### Films that contain silicon and their calculated surface energy relative to the bulk and H2, ionisation energy and minimum direct gap

Calculated values of the surface energy relative to the bulk and H2, ionisation energy and minimum direct gap are reported for 10 films that contain silicon. VASP 6.6.1 was used throughout, with PBEsol as the method.

```
crystal        crystal structure              film  surface energy against bulk and H2 (J/m²)  ionisation energy (eV)  minimum direct gap (eV)
SiC(10-10)                P6_3mc  10.7 Å, H-capped                                      −0.01                   4.973                      2.4
Si4GeSn(010)                Imm2  12.0 Å, H-capped                                       0.19                   4.125                      0.4
Si3Ge(11-20)                P3m1   3.9 Å, H-capped                                       0.21                   5.571                      3.1
SiGe(100)                   Imm2   3.9 Å, H-capped                                       0.23                   4.980                      2.0
Si3Ge2Sn(100)               Imm2   4.0 Å, H-capped                                       0.24                   4.742                      1.5
Si3GeSn2(100)              I-4m2   6.2 Å, H-capped                                       0.27                   4.588                      1.0
SiGeSn(100)                 Imm2   8.3 Å, H-capped                                       0.28                   4.427                      0.7
SiGe3(11-20)                P3m1   7.9 Å, H-capped                                       0.29                   4.687                      1.7
SiSn(110)            zinc blende   6.4 Å, H-capped                                       0.31                   4.675                      1.4
SiGe2Sn(010)                Fmm2  14.8 Å, H-capped                                       0.42                   4.332                      0.4
```

A tendency for the ionisation energy to be higher in crystals whose minimum direct gap is larger can be seen in the table. An exception is found for SiC(10-10) and SiGe(100). The minimum direct gap of SiC(10-10) is larger (2.4 eV against 2.0 eV), yet its ionisation energy is lower (4.973 eV against 4.980 eV). The 6 crystals that contain tin have a mean minimum direct gap of 0.9 eV, compared with 2.3 eV for the others.